## A look at net spin moments per atom in crystals that contain chromium

For 6 crystals that contain chromium, the net spin moments per atom shown below come from calculations with LDA, run in CP2K. The atoms sit where a prior relaxation with PBE placed them. Of all the numbers in the table, only the mean atomic mass is fixed by the formula instead of calculated.

\begin{tabular}{lrr}
\hline
crystal & net moment per atom (μB) & mean atomic mass (u) \\
\hline
CrAs (Pnma) & 1.240 & 63.46 \\
MgCr4O8 (F-43m) & 0.769 & 27.71 \\
CrTeC (Pmn2\_1) & 0.725 & 63.87 \\
YCrO3 (Pnma) & 0.600 & 37.78 \\
LaCrO3 (cubic perovskite) & 0.599 & 47.78 \\
CrBiO3 (P4mm) & 0.595 & 61.79 \\
\hline
\end{tabular}

- Looking at net spin moment per atom alone, CrAs leads with 1.240 μB, and CrBiO3 trails with 0.595 μB.
- Knowing the net spin moment per atom of a crystal here says little about its mean atomic mass.
- YCrO3 and CrBiO3 have nearly the same net spin moment per atom, 0.600 μB and 0.595 μB, but clearly different mean atomic masses: 37.78 u and 61.79 u.